For 10 crystals that contain vanadium we have calculated the net spin moments per atom with r2SCAN, using VASP, and the results are collected in the following table. All crystal structures had first been relaxed with PBE+U, and the calculations were then carried out on those structures. The column for the mean atomic mass requires no calculation, as it is given by the formula of each crystal.

```
crystal              mean atomic mass (u)  net moment per atom (μB)
V2MnCrO8 (C2/m)                        28                      0.58
V8Cr2O15F5 (Amm2)                      28                      0.57
V2Mn2CrO8 (Cmce)                       30                      0.46
V3MnCu4O8 (R-3m)                       37                      0.10
CaVGe2O7 (Ama2)                        32                      0.09
Cs4Rb2V2O7 (P2_1/c)                    61                      0.00
RbLuV2O7 (P4/mmm)                      43                      0.00
Rb2VO3F (Pnma)                         41                      0.00
Ba3VO5 (I4/mcm)                        60                      0.00
Ba5V4O15 (P-3m1)                       47                      0.00
```

- We can see a general tendency here: where the mean atomic mass is higher, the net spin moment per atom is mostly smaller.
- The tendency does not hold for V3MnCu4O8 and CaVGe2O7. With a higher mean atomic mass (37 u against 32 u), V3MnCu4O8 still has a larger net spin moment per atom (0.10 μB against 0.09 μB).
- Among the crystals, 3 contain chromium. Their net spin moment per atom averages 0.54 μB, and that of the others averages 0.03 μB.